## Band gap and formation energy of crystals that contain beryllium

Here we list 11 crystals that contain beryllium together with their band gap and formation energy. The values are results of PBEsol calculations that we run in VASP 6.6.1. The mean atomic mass needs no calculation, since the formula fixes it.

| crystal | structure | mean atomic mass (u) | band gap (eV) | formation energy (eV/atom) |
|---|---|---|---|---|
| BeSnO2 | I-42d | 39.93 | 0.550 | −1.71 |
| Be2HgSeS2 | Imm2 | 60.28 | 1.142 | −0.68 |
| ZnBe3Se2S2 | R3m | 39.31 | 1.601 | −0.84 |
| BeCd5 | R32 | 95.18 | 0.000 | 0.23 |
| Be4CdS5 | R3m | 30.88 | 1.849 | −0.91 |
| YNbBe2Si2 | P-3m1 | 42.67 | 0.000 | −0.60 |
| BeInN | Cmce | 45.95 | 0.000 | −0.43 |
| Be3HgSe2S2 | Pmm2 | 56.21 | 1.444 | −0.69 |
| ZnBe2Cd3Te6 | P1 | 98.85 | 1.361 | −0.34 |
| BeAgSb | P6_3mc | 79.55 | 0.000 | 0.17 |
| Be3Cd4Te6Se | Cm | 94.37 | 1.223 | −0.36 |

Most crystals that have a higher formation energy also show a higher mean atomic mass. The tendency does not hold for YNbBe2Si2 and Be3HgSe2S2. With −0.60 eV/atom against −0.69 eV/atom, YNbBe2Si2 has the higher formation energy, yet its mean atomic mass (42.67 u) is lower than that of Be3HgSe2S2 (56.21 u). The formation energy ranges from −1.71 eV/atom for BeSnO2 to 0.23 eV/atom for BeCd5.

Whether all of these crystals can be made remains open, since calculations of this kind do not show it. Some exist only on paper.